### Table of Fermi velocity and density of states near the Fermi level for crystals that contain cobalt

For 7 crystals that contain cobalt, the Fermi velocity and density of states near the Fermi level were computed with revPBE using Quantum ESPRESSO 7.5, and the results are given in the table. The geometries come from an earlier relaxation with PBEsol.

```json
[
  {"crystal": "CoCu2Pt (Pmmm)", "mean Fermi velocity (×10⁵ m/s)": 2.632, "DOS within 0.2 eV of the Fermi level (states/eV per atom)": 1.06},
  {"crystal": "Al2CoW (P4/mmm)", "mean Fermi velocity (×10⁵ m/s)": 4.206, "DOS within 0.2 eV of the Fermi level (states/eV per atom)": 0.53},
  {"crystal": "Al2CoRu (P4/mmm)", "mean Fermi velocity (×10⁵ m/s)": 3.995, "DOS within 0.2 eV of the Fermi level (states/eV per atom)": 0.54},
  {"crystal": "CoNiCu (Imm2)", "mean Fermi velocity (×10⁵ m/s)": 2.418, "DOS within 0.2 eV of the Fermi level (states/eV per atom)": 1.13},
  {"crystal": "CoNi2Pt (Pmmm)", "mean Fermi velocity (×10⁵ m/s)": 2.680, "DOS within 0.2 eV of the Fermi level (states/eV per atom)": 1.17},
  {"crystal": "HfCoSi (half-Heusler)", "mean Fermi velocity (×10⁵ m/s)": 1.778, "DOS within 0.2 eV of the Fermi level (states/eV per atom)": 1.36},
  {"crystal": "FeCo2Ni (P-6m2)", "mean Fermi velocity (×10⁵ m/s)": 2.605, "DOS within 0.2 eV of the Fermi level (states/eV per atom)": 1.05}
]
```

The highest density of states near the Fermi level belongs to HfCoSi (1.36 states/eV per atom), the lowest to Al2CoW (0.53 states/eV per atom). As a rule, though with some exceptions, the Fermi velocity is lower for crystals whose density of states near the Fermi level is higher. Compared with FeCo2Ni, CoNi2Pt has a higher density of states near the Fermi level (1.17 states/eV per atom versus 1.05 states/eV per atom) but a higher Fermi velocity (2.680 ×10⁵ m/s versus 2.605 ×10⁵ m/s), contrary to the general pattern.